For 7 crystals that contain gallium, the density and mean nearest-neighbour distance given here come from PET-OMAD-S calculations run in UPET. The mean atomic mass needs no calculation of the crystal and is derived from the formula alone.

```json
[
  {"crystal": "Sc5GaN6", "structure": "Amm2", "mean atomic mass (u)": 31.55, "density (g/cm³)": 4.1, "mean nearest-neighbour distance (Å)": 2.08},
  {"crystal": "Ga4AsPN2", "structure": "I-42m", "mean atomic mass (u)": 51.60, "density (g/cm³)": 5.4, "mean nearest-neighbour distance (Å)": 2.11},
  {"crystal": "Ga4C", "structure": "P-43m", "mean atomic mass (u)": 58.18, "density (g/cm³)": 6.2, "mean nearest-neighbour distance (Å)": 2.02},
  {"crystal": "GaIn3P4", "structure": "Pmmm", "mean atomic mass (u)": 67.26, "density (g/cm³)": 5.6, "mean nearest-neighbour distance (Å)": 2.70},
  {"crystal": "GaGeSbSe4", "structure": "I-4m2", "mean atomic mass (u)": 82.86, "density (g/cm³)": 5.8, "mean nearest-neighbour distance (Å)": 2.59},
  {"crystal": "GaInAs2", "structure": "R-3m", "mean atomic mass (u)": 83.60, "density (g/cm³)": 6.7, "mean nearest-neighbour distance (Å)": 2.70},
  {"crystal": "AlGaIn2Te4", "structure": "I222", "mean atomic mass (u)": 104.59, "density (g/cm³)": 6.1, "mean nearest-neighbour distance (Å)": 2.86}
]
```

- The mean nearest-neighbour distance ranges from 2.02 Å for Ga4C to 2.86 Å for AlGaIn2Te4.
- Crystals with a larger mean nearest-neighbour distance mostly have a higher mean atomic mass as well, though not without exception.
- Compare Sc5GaN6 with Ga4C: the mean nearest-neighbour distance is 2.08 Å against 2.02 Å, while the mean atomic mass is 31.55 u against 58.18 u, so the mean atomic mass of Sc5GaN6 is lower despite its larger mean nearest-neighbour distance.